**Crystals that contain caesium: band gap, density and volume per atom**

This file covers 8 crystals that contain caesium. Their band gap, density and volume per atom are results of calculations with r2SCAN in VASP, not measured values. Mean atomic masses are included for reference. They follow from the formula of each crystal.

| crystal | structure | band gap (eV) | density (g/cm³) | mean atomic mass (u) | volume per atom (Å³) |
|---|---|---|---|---|---|
| Cs2Pt3Se4 | Fmmm | 1.51 | 7.186 | 129.66 | 29.96 |
| CsK2NaCl4 | Amm2 | 4.49 | 2.395 | 46.99 | 32.57 |
| Cs2LuAuI6 | P4/mmm | 0.00 | 5.183 | 139.92 | 44.83 |
| CsK | CsCl type | 0.00 | 1.456 | 86.00 | 98.05 |
| CsLiNb2O6 | P4/mmm | 1.82 | 5.355 | 42.17 | 13.07 |
| CsRbSn2Br6 | P4/mmm | 0.68 | 3.918 | 93.52 | 39.64 |
| CsRbCu2S4 | C2/m | 1.10 | 2.913 | 59.21 | 33.76 |
| Cs2RbYF6 | Fm-3m | 7.22 | 4.103 | 55.42 | 22.43 |

As a tendency, the volume per atom is smaller for crystals whose band gap is larger. One case that departs from this is CsK2NaCl4, whose band gap of 4.49 eV exceeds the 1.51 eV of Cs2Pt3Se4, while its volume per atom of 32.57 Å³ is larger than the 29.96 Å³ of Cs2Pt3Se4.